# Results for crystals that contain nitrogen: mean nearest-neighbour distance and density

For 8 crystals that contain nitrogen, the mean nearest-neighbour distance and density were calculated with PET-OMAD-S using UPET 0.3.1, and the results are collected in the table below.

| crystal | structure | mean nearest-neighbour distance (Å) | density (g/cm³) |
|---|---|---|---|
| AgCNO | R3m | 1.486 | 4.28 |
| Ge2SiN4 | Imma | 1.893 | 5.82 |
| Al7GaN8 | P3m1 | 1.898 | 3.64 |
| ZnGa3N4 | P-43m | 1.947 | 5.98 |
| HfAlN | Pmn2_1 | 2.076 | 9.26 |
| WMoN | I-4m2 | 2.095 | 13.72 |
| NbMoN2 | Pmma | 2.185 | 8.82 |
| Zr2N | rutile | 2.241 | 6.94 |

Sorting the table by mean nearest-neighbour distance shows the density generally increasing as well, with some exceptions. Compare Zr2N with HfAlN: the former has the larger mean nearest-neighbour distance, at 2.241 Å against 2.076 Å, but its density of 6.94 g/cm³ is lower than the 9.26 g/cm³ of HfAlN. HfAlN and WMoN have almost the same mean nearest-neighbour distance (2.076 Å and 2.095 Å) but clearly different values of density (9.26 g/cm³ and 13.72 g/cm³).